# Data memo: surface energy and mean nearest-neighbour distance of films that contain titanium

Below are calculated values of surface energy and mean nearest-neighbour distance for 11 films that contain titanium. All calculations used SevenNet-0 in SevenNet.

| crystal | crystal structure | film | surface energy (J/m²) | mean nearest-neighbour distance (Å) |
|---|---|---|---|---|
| Ti2N(100) | rutile | 7.4 Å | 2.444 | 2.0698 |
| TiWC2(11-20) | P-6m2 | 5.4 Å | 1.994 | 1.9998 |
| TiHgN2(11-20) | P3m1 | 3.4 Å | 0.600 | 1.8693 |
| TiCrN2(110) | P4/mmm | 6.2 Å | 0.908 | 1.9997 |
| La2MgTiO6(010) | P2_1/c | 11.1 Å | 0.960 | 2.0442 |
| ZrTiO4(100) | C2/m | 10.1 Å | 1.036 | 1.9833 |
| TiMoN2(10-10) | P-3m1 | 7.4 Å | 1.235 | 2.0666 |
| TiO(010) | C2/m | 4.1 Å | 0.684 | 1.9929 |
| HfTi4N5(001) | Immm | 22.9 Å | 2.454 | 2.1033 |
| ZrHfTiN3(11-20) | P3m1 | 7.8 Å | 2.247 | 2.1025 |
| ZrHf2TiO8(010) | Cmm2 | 3.4 Å | 1.660 | 1.9892 |

Of all entries, HfTi4N5(001) has the highest surface energy (2.454 J/m²). The lowest belongs to TiHgN2(11-20) (0.600 J/m²). Crystals with a larger mean nearest-neighbour distance mostly have a higher surface energy as well. La2MgTiO6(010) departs from the tendency relative to ZrHf2TiO8(010): a larger mean nearest-neighbour distance (2.0442 Å against 1.9892 Å) with a lower surface energy (0.960 J/m² against 1.660 J/m²).